We calculated the transverse speed of sound and band gap of 10 crystals of three elements. The method was PBEsol, and the runs were done in VASP.

\begin{tabular}{lrrr}
\hline
crystal & structure & transverse speed of sound (km/s) & band gap (eV) \\
\hline
MgCd2S3 & P3m1 & 2.108 & 1.5 \\
K4HgAs2 & R-3m & 1.579 & 0.7 \\
ScAl2Ni3 & P-3m1 & 3.316 & 0.0 \\
Ti2AlB6 & R-3m & 7.289 & 0.0 \\
MgCu3O4 & Pm-3m & 3.181 & 0.0 \\
NiPdSi2 & Pmn2\_1 & 3.165 & 0.0 \\
AlNi2Cu & P4/mmm & 3.421 & 0.0 \\
SrCd2Si2 & I4/mmm & 2.250 & 0.0 \\
ZrTaN2 & P-6m2 & 3.929 & 0.0 \\
NbWC & P4/nmm & 3.575 & 0.0 \\
\hline
\end{tabular}

Put the transverse speed of sound next to the band gap. Where the transverse speed of sound is higher, the band gap is mostly smaller. Compare MgCd2S3 with K4HgAs2. The transverse speed of sound is 2.108 km/s for MgCd2S3 and 1.579 km/s for K4HgAs2. The band gap is 1.5 eV for MgCd2S3 and 0.7 eV for K4HgAs2. So here the trend breaks, since the band gap of MgCd2S3 is larger. Group the crystals. The 3 that contain aluminium have a mean transverse speed of sound of 4.675 km/s. The remaining ones have a mean of 2.827 km/s. Band gaps calculated with PBEsol are usually smaller than measured ones.